Data set: minimum direct gaps of crystals that contain indium

For 19 crystals that contain indium, we report the minimum direct gaps as obtained from calculations with PBEsol0, run in the unnamed plane-wave code. The geometries come from an earlier relaxation with PBEsol and were kept as they were for the present calculations. The mean atomic mass is included for reference and comes from the formula, not from the calculations.

| crystal | mean atomic mass (u) | minimum direct gap (eV) |
|---|---|---|
| NbInO4 (I-4m2) | 45 | 4.5 |
| Ga4InN5 (R-3m) | 46 | 2.8 |
| Sr2VInS6 (Pmm2) | 53 | 1.9 |
| InAlN2 (P4/mmm) | 42 | 4.3 |
| In3Ag5O4 (Cm) | 79 | 0.4 |
| InS (Pnnm) | 73 | 2.8 |
| Y4InN5 (R-3m) | 54 | 2.8 |
| In2Ag3BiO6 (C2/m) | 72 | 3.9 |
| GaInN2 (Cm) | 53 | 2.2 |
| ScInN2 (Cm) | 47 | 3.5 |
| AlIn4As3P2 (I-4m2) | 77 | 1.8 |
| ScAlGa4In2Se12 (P1) | 76 | 2.1 |
| InFeO3 (R32) | 44 | 4.4 |
| Ba3In2O6 (I4/mmm) | 67 | 3.5 |
| Sc4InN5 (R-3m) | 36 | 3.2 |
| BaInBO3F2 (P-62c) | 44 | 6.7 |
| CuInS2 (I-42d) | 61 | 1.7 |
| Ga5InN6 (R3) | 46 | 3.2 |
| In2AsP (P3m1) | 84 | 1.3 |

In general, the minimum direct gap runs against the mean atomic mass: where the mean atomic mass is higher, the minimum direct gap is usually smaller. One departure from this trend is In2Ag3BiO6: its mean atomic mass of 72 u is higher than that of Ga4InN5 (46 u), yet its minimum direct gap, 3.9 eV, is larger than the 2.8 eV of Ga4InN5. The minimum direct gap is largest for BaInBO3F2, with 6.7 eV, and smallest for In3Ag5O4, with 0.4 eV. Splitting the table into the 6 crystals that contain oxygen and all others gives mean minimum direct gaps of 3.9 eV and 2.6 eV, respectively.